Calculated mean nearest-neighbour distance and surface energy of films with (11-20) faces

Using UPET with PET-MAD-S 1.6, we calculated the mean nearest-neighbour distance and surface energy of 7 films with (11-20) faces. The results are tabulated here.

| crystal | crystal structure | film | mean nearest-neighbour distance (Å) | surface energy (J/m²) |
|---|---|---|---|---|
| AlCoO3(11-20) | R-3 | 7.2 Å | 1.827 | 2.301 |
| Li4NCl(11-20) | R-3m | 3.6 Å | 1.964 | 0.445 |
| ZrBeB(11-20) | P-6m2 | 8.5 Å | 2.097 | 2.953 |
| GaAlP2(11-20) | R3m | 5.8 Å | 2.331 | 0.999 |
| GaSe(11-20) | NiAs type | 7.7 Å | 2.552 | -0.063 |
| ZnCdTe2(11-20) | P3m1 | 9.0 Å | 2.654 | 0.242 |
| Sb(11-20) | R-3m | 8.7 Å | 2.878 | 0.417 |

The data show a tendency for mean nearest-neighbour distance to be smaller where surface energy is higher. An exception is Sb(11-20), whose surface energy of 0.417 J/m² exceeds that of GaSe(11-20) (-0.063 J/m²), yet whose mean nearest-neighbour distance (2.878 Å) is larger than that of GaSe(11-20) (2.552 Å). Surface energies range from -0.063 J/m² for GaSe(11-20) to 2.953 J/m² for ZrBeB(11-20).